### Calculated maximum atomic spin moments of crystals that contain thallium

The table below lists the maximum atomic spin moments of 7 crystals that contain thallium, calculated with PBE in SIESTA. For the relaxation of the structures, which was done first, PBEsol was used. The chemical formula fixes the mean atomic mass, so this quantity requires no calculation.

<table>
<tr><th>crystal</th><th>structure</th><th>mean atomic mass (u)</th><th>max. spin moment of an atom (μB)</th></tr>
<tr><td>TlCo2Se2</td><td>I4/mmm</td><td>96.04</td><td>0.8</td></tr>
<tr><td>LiTlCo2</td><td>P6_3/mmc</td><td>82.30</td><td>1.4</td></tr>
<tr><td>VInTl2F6</td><td>Fm-3m</td><td>68.85</td><td>1.8</td></tr>
<tr><td>TlFeNiS2</td><td>I-4m2</td><td>76.61</td><td>1.9</td></tr>
<tr><td>LiTlFe2</td><td>P6_3/mmc</td><td>80.75</td><td>2.5</td></tr>
<tr><td>CrTlS2</td><td>R-3m</td><td>80.12</td><td>2.5</td></tr>
<tr><td>MnTlF3</td><td>cubic perovskite</td><td>63.26</td><td>4.5</td></tr>
</table>

Values of the maximum atomic spin moment extend from 4.5 μB in the case of MnTlF3 to 0.8 μB in the case of TlCo2Se2. Across the table, the mean atomic mass is usually lower where the maximum atomic spin moment is larger. The tendency does not hold for LiTlFe2 and VInTl2F6: LiTlFe2 has the larger maximum atomic spin moment of the two, 2.5 μB against 1.8 μB, but its mean atomic mass, 80.75 u, is higher than that of VInTl2F6, 68.85 u.